The table lists 16 crystals that contain lanthanum. For each, it gives the volume per atom and formation energy. The values were calculated with MACE-MPA-0 in MACE 0.3.16.

```
crystal      structure  volume per atom (Å³)  formation energy (eV/atom)
La3LuO6           P3m1                  15.6                       −3.59
La2YAl3O9        P-3m1                  10.8                       −3.42
La2YSc3O9        P-3m1                  13.5                       −3.41
LaSc2AlO6       Pmn2_1                  12.4                       −3.35
La2TaAsO8           Cm                  13.2                       −2.89
BaCaLaAsO6       F-43m                  14.8                       −2.59
Ba2LaRuO6          P-1                  16.1                       −2.52
LaIn3B4O12         R32                  11.9                       −2.46
La2Br3Cl3          P-3                  29.8                       −2.38
LaAuO2            R-3m                  19.6                       −2.35
La2CdGeO6       P4/mmm                  13.4                       −2.30
LaGdRu4Si4        Cmmm                  17.5                       −0.90
La4Mn3RuSi4       Pmm2                  21.2                       −0.59
LaZnNi           P-62m                  20.0                       −0.39
LaFe4Sb12         Im-3                  22.4                       −0.23
LaTiPb        P6_3/mmc                  25.8                       −0.10
```

We saw a tendency in the table. Where the volume per atom was larger, the formation energy was mostly higher too. Compare La3LuO6 with LaIn3B4O12. The volume per atom of La3LuO6 was 15.6 Å³, that of LaIn3B4O12 was 11.9 Å³. The formation energy came to −3.59 eV/atom and −2.46 eV/atom. So the formation energy of La3LuO6 was lower, against the tendency. The mean formation energy was −2.89 eV/atom for the 10 crystals that contain oxygen. It was −0.77 eV/atom for all other crystals.